# Results for films with (110) faces: electron affinity and band gap

Listed below are 6 films with (110) faces with their electron affinity and band gap. All values were calculated with BLYP, using VASP. Relaxation of the structures was done first, with PBE.

| crystal | crystal structure | film | electron affinity (eV) | band gap (eV) |
|---|---|---|---|---|
| In2Ge2O7(110) | C2/m | 15.9 Å | 5.8 | 1.5 |
| HfPtSe2S2(110) | Imm2 | 10.6 Å | 5.1 | 0.3 |
| AlAs(110) | zinc blende | 8.1 Å | 3.8 | 1.3 |
| InSb(110) | zinc blende | 4.7 Å | 3.6 | 1.0 |
| YScN2(110) | P4/mmm | 21.3 Å | 2.9 | 0.1 |
| ScBN2(110) | C2/m | 7.8 Å | 2.3 | 1.9 |

No clear pattern links the electron affinity to the band gap among these crystals. ScBN2(110) has the largest band gap in the table, at 1.9 eV, and YScN2(110) the smallest, at 0.1 eV.